For 13 crystals that contain selenium, we calculated the density and volume per atom with PET-OMAD-S as implemented in UPET 0.3.1. The column for mean atomic mass is derived from the formula, not from the calculations.

| crystal | structure | mean atomic mass (u) | density (g/cm³) | volume per atom (Å³) |
|---|---|---|---|---|
| Pb5Te2Se3 | C2/m | 152.8 | 8.359 | 30.358 |
| Pb3TeSe2 | Immm | 151.2 | 8.334 | 30.123 |
| Pb3Se2S | Immm | 135.3 | 8.161 | 27.522 |
| SrCaW2Se6 | P4/mmm | 96.9 | 6.683 | 24.082 |
| ZnWSe4 | P-42_1m | 94.2 | 7.152 | 21.868 |
| YBiSeO2 | Cmcm | 81.8 | 7.760 | 17.498 |
| AlGaIn2Se6 | P-6m2 | 80.0 | 5.465 | 24.315 |
| Ga2TeSeS | Cc | 75.6 | 4.712 | 26.645 |
| Zn5TeSe3S | Imm2 | 72.3 | 5.276 | 22.771 |
| Pd4Se3S5 | R3 | 68.6 | 6.412 | 17.759 |
| GeSeS | Cc | 61.2 | 4.048 | 25.115 |
| BeCdSeS | P3m1 | 58.1 | 4.681 | 20.617 |
| MgSiSe3 | R3c | 57.9 | 4.591 | 20.930 |

Crystals with a higher mean atomic mass tend to have a higher density as well. The tendency does not hold for SrCaW2Se6 and YBiSeO2. Although SrCaW2Se6 has a higher mean atomic mass, 96.9 u compared with 81.8 u, its density of 6.683 g/cm³ is lower than the 7.760 g/cm³ of YBiSeO2. The lower density of SrCaW2Se6 relative to YBiSeO2 arises despite its heavier atoms. It follows from the larger space each atom occupies. The volume per atom is 24.082 Å³ for SrCaW2Se6, compared with 17.498 Å³ for YBiSeO2. As density equals mean atomic mass over volume per atom, this explains the result. A mean density of 8.285 g/cm³ is found for the 3 crystals that contain lead, while the other crystals average 5.678 g/cm³. The density is highest for Pb5Te2Se3 and lowest for GeSeS.